**Crystals that contain germanium: band gaps**

For 8 crystals that contain germanium, the table gives the band gaps as calculated with mBJ in VASP. Structures were not relaxed with the method used here but earlier, with rev-vdW-DF2. The mean atomic mass follows from the chemical formula alone and did not need any calculation.

| crystal | structure | band gap (eV) | mean atomic mass (u) |
|---|---|---|---|
| Mg3GeO4 | Cm | 3.041 | 26.19 |
| ZnGeO2 | Cmc2_1 | 2.567 | 42.50 |
| GeSnO2 | Cm | 2.018 | 55.83 |
| GeSnO2 | P2_1/m | 0.906 | 55.83 |
| GeSnO2 | P4mm | 0.998 | 55.83 |
| GeSnO2 | Cmc2_1 | 2.043 | 55.83 |
| GeSn3O4 | C2/m | 0.464 | 61.59 |
| GeSnS2 | Pma2 | 1.010 | 63.86 |

In most cases, a crystal with a larger band gap has a lower mean atomic mass. Against this tendency, GeSnS2 has a larger band gap than GeSnO2 (P2_1/m) (1.010 eV against 0.906 eV) and still a higher mean atomic mass (63.86 u against 55.83 u). At the top of the range of band gap is Mg3GeO4 with 3.041 eV. At the bottom is GeSn3O4 with 0.464 eV.